# Computed surface energy, net spin moment per atom and work function of films with (110) faces

The table lists 11 films with (110) faces together with their surface energy, net spin moment per atom and work function, calculated with PBE in Quantum ESPRESSO 7.5.

```
crystal        crystal structure   film  surface energy (J/m²)  net moment per atom (μB)  work function (eV)
Zn2CoAu(110)              P4/mmm  4.4 Å                   0.92                       0.4                 4.5
NiPt(110)                 P4/mmm  7.7 Å                   2.05                       0.5                 5.3
FeCo2Ge(110)             Heusler  8.1 Å                   1.61                       1.3                 4.7
AlFe2Co3(110)             P4/mmm  6.1 Å                   2.21                       1.6                 4.8
MnZn(110)              CsCl type  8.5 Å                   1.49                       1.6                 4.6
AlFe3(110)                 Fm-3m  4.1 Å                   2.08                       1.8                 4.7
Co(110)                      fcc  6.2 Å                   2.48                       1.8                 4.5
FeCo4(110)                I4/mmm  3.5 Å                   2.45                       2.1                 4.6
FeCo(110)              CsCl type  6.0 Å                   2.30                       2.3                 4.8
Fe3Co(110)                 Fm-3m  8.0 Å                   2.40                       2.5                 4.8
Fe(110)                      bcc  8.0 Å                   2.43                       2.5                 4.9
```

Crystals with a higher surface energy tend to have a larger net spin moment per atom as well. An exception is Co(110) compared with Fe3Co(110). Although Co(110) has the higher surface energy, 2.48 J/m² against 2.40 J/m², its net spin moment per atom of 1.8 μB is smaller than the 2.5 μB of Fe3Co(110). Of the crystals listed, 7 contain iron. Their mean net spin moment per atom is 2.0 μB, while that of the others is 1.1 μB. Although the surface energy of NiPt(110) (2.05 J/m²) is close to that of AlFe3(110) (2.08 J/m²), their net spin moment per atom differs markedly: 0.5 μB against 1.8 μB.